### Density, elastic constant C13, elastic constant C12 and elastic constant C11 of crystals that contain scandium: calculated values

Calculations with r2SCAN in the unnamed code were made for 10 crystals that contain scandium, and the density, elastic constant C13, elastic constant C12 and elastic constant C11 obtained from them are listed below.

```
crystal               density (g/cm³)  C13 (GPa)  C12 (GPa)  C11 (GPa)
ScGa3O6 (R3)                     5.74        131     180.65     374.75
ScGaO3 (R32)                     5.06        134     166.53     356.76
ScAl3O6 (R-3)                    3.76         75     134.44     447.46
Sc3GaN4 (R-3m)                   4.98         97     129.95     430.63
ScIrSi3 (I4mm)                   6.59        112      93.17     187.80
Sc2InN3 (P4/mmm)                 5.78        127      78.29     411.61
ScAl2GaSb4 (P4/mmm)              5.61         35      69.10     100.18
Sc2InCuO4 (P-6m2)                5.11         81      68.09     227.90
Sc3GaN4 (P4/mmm)                 4.93        133      65.79     433.04
Sc2FeGe2Sn4 (I4/mmm)             6.65         58      64.53     107.41
```

Crystals with a higher elastic constant C11 tended to have a lower density. An exception was found in Sc2InN3 and Sc2InCuO4. Although the elastic constant C11 was higher for Sc2InN3 (411.61 GPa) than for Sc2InCuO4 (227.90 GPa), the density of Sc2InN3 was higher: 5.78 g/cm³ against 5.11 g/cm³.